We calculated the mean nearest-neighbour distance and density of 7 crystals of space group P3m1 with EAM, using LAMMPS 22 Jul 2025, and collected the results in this table. No calculation is needed for the mean atomic mass, since the formula fixes it.

<table>
<tr><th>crystal</th><th>mean nearest-neighbour distance (Å)</th><th>density (g/cm³)</th><th>mean atomic mass (u)</th></tr>
<tr><td>TaCoMo</td><td>2.6534</td><td>12.3</td><td>112</td></tr>
<tr><td>Cu2AgAu</td><td>2.6384</td><td>12.1</td><td>108</td></tr>
<tr><td>CoNiAg</td><td>2.5469</td><td>9.3</td><td>75</td></tr>
<tr><td>Co2Ni2PdPt</td><td>2.5232</td><td>12.0</td><td>89</td></tr>
<tr><td>CoNi2Cu3</td><td>2.5102</td><td>8.9</td><td>61</td></tr>
<tr><td>FeNiCu</td><td>2.5088</td><td>8.6</td><td>59</td></tr>
<tr><td>Co3NiPt</td><td>2.3724</td><td>11.2</td><td>86</td></tr>
</table>

At 2.6534 Å, the mean nearest-neighbour distance of TaCoMo is the largest mean nearest-neighbour distance here. The smallest mean nearest-neighbour distance is that of Co3NiPt, at 2.3724 Å. There is a general tendency here: the density is mostly higher where the mean nearest-neighbour distance is larger. CoNi2Cu3 and Co3NiPt go against the trend. With 2.5102 Å against 2.3724 Å, CoNi2Cu3 has the larger mean nearest-neighbour distance, yet its density of 8.9 g/cm³ is lower than the 11.2 g/cm³ of Co3NiPt.